Below are the gap between filled and empty levels and maximum atomic spin moment of 12 carbon-doped crystals that contain nitrogen. They were calculated with VASP 6.6.1, using HSE06. Before these calculations, the structures had been relaxed with PBEsol.

```
crystal   crystal structure                                                            defect  gap between filled and empty levels (eV)  max. spin moment of an atom (μB)
Y2ScAlN4                R3m                                         C-doped, cell of 32 atoms                                       0.8                             0.310
Ge3N4                 I-43d                                         C-doped, cell of 28 atoms                                       2.4                             0.407
AlN               rock salt                                         C-doped, cell of 32 atoms                                       0.0                             0.202
GaAl3N4               Pm-3m                                         C-doped, cell of 32 atoms                                       0.0                             0.189
Si2GeN4              P2_1/m                                         C-doped, cell of 28 atoms                                       2.1                             0.397
Mg4HfN4               P-43m                                         C-doped, cell of 36 atoms                                       0.7                             0.343
Si3N4                P6_3/m                                         C-doped, cell of 42 atoms                                       2.5                             0.379
Al3NO3                 R-3m                                         C-doped, cell of 28 atoms                                       0.0                             0.397
Si3Ge3N8                P-6                                         C-doped, cell of 28 atoms                                       1.9                             0.410
InAlN2                  R3m                                         C-doped, cell of 28 atoms                                       0.0                             0.260
AlBN2                  C222  C-doped, +3% biaxial strain in the (110) plane, cell of 32 atoms                                       0.2                             0.235
BeSiN2                I-42d                                         C-doped, cell of 32 atoms                                       1.2                             0.354
```

The mean gap between filled and empty levels was 0.2 eV for the 6 crystals that contain aluminium, and 1.8 eV for the rest. As a tendency, the gap between filled and empty levels was larger for crystals with a larger maximum atomic spin moment. C-doped Al3NO3 and C-doped Y2ScAlN4 did not follow this tendency. C-doped Al3NO3 had the larger maximum atomic spin moment of the two (0.397 μB against 0.310 μB), but its gap between filled and empty levels of 0.0 eV was smaller than the 0.8 eV of C-doped Y2ScAlN4.